For 9 single layers, the electron affinity, band gap and ionisation energy given here were computed at the MS2 level using GPAW 26.7.0. The crystal structures used here had previously been relaxed with PBE+D3(BJ).

```json
[
  {"crystal": "CdCl2", "electron affinity (eV)": 3.801, "band gap (eV)": 4.47, "ionisation energy (eV)": 8.27},
  {"crystal": "CdI2", "electron affinity (eV)": 3.732, "band gap (eV)": 2.78, "ionisation energy (eV)": 6.51},
  {"crystal": "GaS", "electron affinity (eV)": 3.762, "band gap (eV)": 2.74, "ionisation energy (eV)": 6.51},
  {"crystal": "PtS2", "electron affinity (eV)": 4.488, "band gap (eV)": 2.11, "ionisation energy (eV)": 6.60},
  {"crystal": "InSe", "electron affinity (eV)": 4.217, "band gap (eV)": 1.98, "ionisation energy (eV)": 6.20},
  {"crystal": "HfS2", "electron affinity (eV)": 5.164, "band gap (eV)": 1.46, "ionisation energy (eV)": 6.63},
  {"crystal": "Bi2Te2Se", "electron affinity (eV)": 4.484, "band gap (eV)": 0.99, "ionisation energy (eV)": 5.48},
  {"crystal": "HfSe2", "electron affinity (eV)": 5.044, "band gap (eV)": 0.68, "ionisation energy (eV)": 5.73},
  {"crystal": "CuAgF4", "electron affinity (eV)": 7.051, "band gap (eV)": 0.19, "ionisation energy (eV)": 7.24}
]
```

Among the crystals listed, CdCl2 has the largest band gap, at 4.47 eV, while CuAgF4 has the smallest, at 0.19 eV. There is a general tendency for the band gap to decrease as the electron affinity increases, with some departures from it. The trend does not hold for CdCl2 and CdI2. Although the electron affinity of CdCl2 is larger (3.801 eV compared with 3.732 eV), its band gap of 4.47 eV is larger than the 2.78 eV of CdI2. CdCl2 and GaS have nearly the same electron affinity (3.801 eV and 3.762 eV) but clearly different band gaps (4.47 eV and 2.74 eV).